For 15 crystals that contain ruthenium, the longitudinal speed of sound and transverse speed of sound were calculated at the PET-OMAD-S level using UPET 0.3.1. The results are collected in the following table.

| crystal | structure | longitudinal speed of sound (km/s) | transverse speed of sound (km/s) |
|---|---|---|---|
| BaRu2As2 | I4/mmm | 4.06 | 2.23 |
| LuTiRu2 | Heusler | 4.72 | 2.33 |
| TaNbRu2 | P4/mmm | 5.16 | 2.44 |
| Sr2RuH6 | Fm-3m | 4.48 | 2.61 |
| CaRu2Ge2 | I4/mmm | 4.93 | 2.65 |
| TiNbRu2 | Heusler | 5.77 | 2.73 |
| RuMoGe2 | P2_1 | 5.70 | 3.12 |
| Al4RuMo | Cmmm | 6.19 | 3.12 |
| TaCo2Ru | P4/mmm | 5.70 | 3.17 |
| RuMo3Ge4 | R3 | 5.82 | 3.20 |
| TiRuCN | R3m | 7.00 | 3.25 |
| NbAlRu2 | Heusler | 6.53 | 3.67 |
| IrRu | P4/mmm | 6.21 | 3.79 |
| Al3NiRu2 | P-3m1 | 6.73 | 3.84 |
| RuB2 | Fddd | 8.28 | 4.81 |

At one end of the longitudinal speed of sound range stands RuB2 with 8.28 km/s. At the other end stands BaRu2As2 with 4.06 km/s. The transverse speed of sound and the longitudinal speed of sound tend to rise together: where the transverse speed of sound is higher, the longitudinal speed of sound is usually higher too. An exception: IrRu has a higher transverse speed of sound than TiRuCN (3.79 km/s and 3.25 km/s), but the longitudinal speed of sound of IrRu, 6.21 km/s, is lower than that of TiRuCN, 7.00 km/s.